Crystals that contain sulfur: formation energy, band gap and mean nearest-neighbour distance

For 10 crystals that contain sulfur, the formation energy, band gap and mean nearest-neighbour distance were calculated with PBEsol in VASP 6.6.1 and collected in the table below.

```
crystal,structure,formation energy (eV/atom),band gap (eV),mean nearest-neighbour distance (Å)
Ag2SbPS4,C2/m,-0.0709,0.000,2.5845
SnPb5S6,C2/m,-0.5335,0.000,2.9087
NiGeTeS,R3m,-0.1273,0.000,2.5054
Hg6SeS5,P-4m2,-0.1765,0.000,2.5608
ZnCuS4,P2_1/c,-0.3071,0.000,2.1746
Zn2GaAgS4,Ama2,-0.6238,0.360,2.3069
MgMnS2,R3m,-0.9043,0.460,2.3967
YAgSO,P3m1,-1.4890,0.873,2.2056
Na3LiS4,P-6m2,-0.8584,1.095,2.4735
Na3BSe2S,Cc,-0.8279,2.137,2.3079
```

The crystals with the larger band gap generally had the lower formation energy. The tendency did not hold for Na3BSe2S and MgMnS2. With a larger band gap (2.137 eV against 0.460 eV), Na3BSe2S nevertheless had the higher formation energy of the two (-0.8279 eV/atom against -0.9043 eV/atom).